Crystals of space group I-42m, bulk modulus and elastic constant C13

The table below holds the bulk modulus and elastic constant C13 for 7 crystals of space group I-42m. All values are computed with PBEsol in the unnamed code.

```
crystal     bulk modulus (GPa)  C13 (GPa)
Mg2AlAgTe4               41.99       36.1
Mg2AlAuTe4               44.84       38.2
Mg2AlCuTe4               45.11       37.9
Ga4GeSb2Se               53.25       38.5
AlNi2AgTe4               64.78       60.8
Ga4SbAsP2                70.49       50.0
Sc2CuAgS4                72.27       64.4
```

I find the highest bulk modulus for Sc2CuAgS4 (72.27 GPa) and the lowest bulk modulus for Mg2AlAgTe4 (41.99 GPa). As a rule, the bulk modulus is higher where the elastic constant C13 is higher, though not in every case. Mg2AlAuTe4 has a higher elastic constant C13 than Mg2AlCuTe4 (38.2 GPa against 37.9 GPa), yet its bulk modulus is lower (44.84 GPa against 45.11 GPa).